## The basal-plane product of resistivity and mean free path and electron mean free path at 300 K of crystals of space group P4/mmm that contain platinum

For this part of the work we calculated the basal-plane product of resistivity and mean free path and electron mean free path at 300 K of 18 crystals of space group P4/mmm that contain platinum, using r2SCAN as implemented in the unnamed plane-wave code, and the results are collected in the table below. Unlike the other columns, the mean atomic mass was not calculated but taken from the formula of each crystal.

| crystal | basal-plane product of resistivity and mean free path (×10⁻¹⁶ Ω m²) | mean atomic mass (u) | electron mean free path at 300 K (nm) |
|---|---|---|---|
| Pt3Rh | 3.72 | 172.0 | 4 |
| Pt3Ir | 4.30 | 194.4 | 4 |
| PtRh | 3.37 | 149.0 | 5 |
| Pt3Ru | 4.73 | 171.6 | 6 |
| PdPt | 4.26 | 150.8 | 7 |
| NbPtRh2 | 9.85 | 123.5 | 8 |
| NbPtRu2 | 7.72 | 122.5 | 10 |
| Al3Ni2Pt | 7.86 | 65.6 | 13 |
| TiAl2Pt | 20.79 | 74.2 | 14 |
| NiCu2Pt | 6.17 | 95.2 | 14 |
| CuPt | 6.23 | 129.3 | 15 |
| MgTaPt2 | 12.45 | 148.9 | 17 |
| MgNbPt2 | 12.89 | 126.8 | 18 |
| AlCuPt2 | 23.77 | 120.2 | 20 |
| Al3PtRu2 | 9.42 | 79.7 | 20 |
| CdPt | 12.66 | 153.7 | 33 |
| ZnPt | 13.03 | 130.2 | 36 |
| Al2PtRu | 21.42 | 87.5 | 76 |

On the whole, crystals with a longer electron mean free path at 300 K also tend to have a larger basal-plane product of resistivity and mean free path, although the trend is not without exceptions. The comparison between Al3PtRu2 and TiAl2Pt runs the other way. Although the electron mean free path at 300 K of Al3PtRu2 is longer, at 20 nm against 14 nm, its basal-plane product of resistivity and mean free path is smaller, at 9.42 ×10⁻¹⁶ Ω m² against 20.79 ×10⁻¹⁶ Ω m². Among these crystals, AlCuPt2 has the largest basal-plane product of resistivity and mean free path, at 23.77 ×10⁻¹⁶ Ω m², while PtRh has the smallest, at 3.37 ×10⁻¹⁶ Ω m².